Density and volume per atom: calculated values for crystals of space group P6/mmm

For 9 crystals of space group P6/mmm, the density and volume per atom were calculated with PBE in VASP 6.6.1. The results are listed in the table below.

\begin{tabular}{lrr}
\hline
crystal & density (g/cm³) & volume per atom (Å³) \\
\hline
MoSi7 & 4.013 & 15.1 \\
Sc2Cu3 & 4.495 & 20.7 \\
Sc3B2P & 2.905 & 17.9 \\
Al2Au & 7.636 & 18.2 \\
Zn4BeO & 5.632 & 14.1 \\
GaMo & 7.820 & 17.6 \\
NbPdSe4 & 7.493 & 19.0 \\
Tm3ZrO & 6.772 & 30.1 \\
InAg2F5 & 6.083 & 14.5 \\
\hline
\end{tabular}

Of the crystals listed, GaMo has the highest density, 7.820 g/cm³, and Sc3B2P has the lowest, 2.905 g/cm³. Knowing the volume per atom of a crystal in this table does not allow a useful estimate of its density.

For a crystal, the density is the ratio of mean atomic mass to volume per atom. Expressed in u and Å³, this ratio times 1.6605 gives the density in g/cm³. Sc3B2P and GaMo have nearly the same volume per atom (17.9 Å³ and 17.6 Å³) but clearly different densities (2.905 g/cm³ and 7.820 g/cm³).